## Volume per atom, formation energy and minimum direct gap across crystals that contain bismuth

The table below collects the volume per atom, formation energy and minimum direct gap for 13 crystals that contain bismuth, computed with HSE06 in the unnamed plane-wave code. Unlike the other columns, the mean atomic mass follows from the formula alone.

```
crystal        structure  volume per atom (Å³)  formation energy (eV/atom)  mean atomic mass (u)  minimum direct gap (eV)
Ba2Na4SrCaBi4       C2/m                  34.1                      -0.822                   111                      0.5
ZnBiAsSe             R3m                  30.1                      -0.332                   107                      0.6
Bi4TeSO4            Cmmm                  18.9                      -0.830                   106                      1.8
InBi2BrO4         P4/mmm                  16.8                      -1.279                    85                      3.1
CuBiO2              R-3m                  17.2                      -0.791                    76                      3.0
Ba2TaBiO6            R-3                  15.7                      -2.575                    76                      3.6
LuBiO4            I4_1/a                  12.7                      -1.979                    75                      2.5
InBiO3               R3c                  14.6                      -1.332                    74                      4.5
TaNbBi2O8             P2                  13.2                      -2.173                    68                      3.5
Bi2SeO6             Ccce                  13.9                      -0.948                    66                      3.6
NbBiO4            Cmc2_1                  14.0                      -2.118                    61                      4.0
NbBiO4            I4_1/a                  13.4                      -2.109                    61                      4.4
BiVO4           I4_1/amd                  14.3                      -1.976                    54                      3.9
```

As a rough rule in this table, a larger volume per atom goes along with a higher mean atomic mass, with some exceptions. One exception is BiVO4 against LuBiO4: BiVO4 has the larger volume per atom (14.3 Å³ against 12.7 Å³), yet its mean atomic mass is lower, 54 u against 75 u. Of all the crystals here, Ba2Na4SrCaBi4 gives the largest volume per atom, 34.1 Å³, and LuBiO4 the smallest volume per atom, 12.7 Å³. Some of these crystals exist only on paper, and calculations of this kind cannot tell whether all of them can be made.